This screening covers 17 crystals that contain vanadium. For each crystal, the mean nearest-neighbour distance, net spin moment per atom and density were computed at the LDA level using SIESTA 5.4.2.

| crystal | structure | mean nearest-neighbour distance (Å) | net moment per atom (μB) | density (g/cm³) |
|---|---|---|---|---|
| Ti2NbVS8 | Pmmm | 2.334 | 0.00 | 3.74 |
| VPO4 | Cmmm | 1.734 | 0.21 | 4.79 |
| VO2 | P4_2/mnm | 1.891 | 0.28 | 4.89 |
| TiNbV2O8 | P2/m | 1.920 | 0.22 | 5.07 |
| HfTi2VO8 | P2 | 1.905 | 0.08 | 5.46 |
| Ti2NbVSe8 | Pmmm | 2.470 | 0.07 | 5.59 |
| V4Ge3Sn2C3 | P3m1 | 2.179 | 0.18 | 6.01 |
| VSnSe4 | P-3m1 | 2.608 | 0.19 | 6.08 |
| VSn3Se8 | P-3m1 | 2.599 | 0.08 | 6.15 |
| VPtS4 | P2/m | 2.358 | 0.18 | 6.18 |
| VSn3O8 | Immm | 1.969 | 0.08 | 6.43 |
| Hf2NbVO8 | Cmm2 | 1.983 | 0.17 | 7.68 |
| VMnBi2Br2 | Pm | 2.594 | 0.93 | 7.89 |
| VWMo2Te8 | P3m1 | 2.707 | 0.04 | 8.29 |
| VPtTe4 | P2/m | 2.688 | 0.26 | 8.43 |
| VPt3Se7S | P3m1 | 2.494 | 0.12 | 8.61 |
| VPbO2 | R-3m | 2.124 | 0.44 | 8.65 |

Knowing the net spin moment per atom of a crystal in this table does not help predict its density. Of all crystals listed, VMnBi2Br2 has the largest net spin moment per atom (0.93 μB). Ti2NbVS8 has the smallest net spin moment per atom (0.00 μB).